**Films with (001) faces: work function and density of states near the Fermi level**

The table below lists work function and density of states near the Fermi level for 7 films with (001) faces. All values were calculated with r2SCAN in GPAW 26.7.0. The crystal structures had been relaxed beforehand with PBEsol, a different method from the one used here.

```
crystal        crystal structure                     film  work function (eV)  DOS within 0.2 eV of the Fermi level (states/eV per atom)
CuSe2(001)                  Pa-3                    6.0 Å                5.36                                                        0.8
W3Si4As2(001)                  –  12 Å, As at the surface                5.01                                                        0.6
TiSiSn(001)                    –   7 Å, Sn at the surface                4.14                                                        0.5
MgAl2Cu(001)                Cmcm                    3.5 Å                4.17                                                        0.7
NiPdSi2(001)              P2_1/m                   11.7 Å                4.63                                                        0.4
PdSn4(001)                  Ccce                    9.6 Å                4.52                                                        0.4
GaRu2Bi(001)                P2_1                   10.1 Å                4.27                                                        0.9
```

Knowing the density of states near the Fermi level of a crystal here tells you little about its work function. The work function of CuSe2(001) is the largest here, 5.36 eV. The work function of TiSiSn(001) is the smallest, 4.14 eV.